### Calculated effective electron mass and mean nearest-neighbour distance for crystals of space group R3 that contain oxygen

The table below lists the effective electron mass and mean nearest-neighbour distance of 16 crystals of space group R3 that contain oxygen, calculated with PBEsol in VASP. The mean atomic mass needed no calculation beyond the formula.

```
crystal	electron mass (mₑ)	mean nearest-neighbour distance (Å)	mean atomic mass (u)
CsCdP3O6	0.89	1.7690	39.48
LuGaO3	0.33	2.0080	58.54
ScAlGa2O6	0.37	1.9218	30.74
CaMgSiCO6	0.74	1.5844	20.05
GaIn3O6	0.16	2.0497	51.02
Mg2GeSnO6	0.32	1.9551	33.59
Y2ScInO6	0.47	2.1226	43.36
ZrZn2SiO6	0.39	1.8636	34.61
La5YO9	1.19	2.3543	61.83
MgZrCdGeO6	0.36	1.9695	39.66
Mg2HfSiO6	0.58	1.8795	35.12
MgCdGe2O6	0.26	1.9327	37.80
Sc3AlO6	2.33	1.9719	25.78
YAl4In3O12	0.31	1.9742	36.66
MgZn3Cd2O6	0.13	1.9992	45.10
MgCdSiGeO6	0.30	1.8820	33.34
```

The effective electron mass ranged from 0.13 mₑ for MgZn3Cd2O6 to 2.33 mₑ for Sc3AlO6. In this table, the effective electron mass and the mean atomic mass showed no clear relation to each other. The 3 crystals that contain scandium had a mean effective electron mass of 1.06 mₑ, the others one of 0.46 mₑ.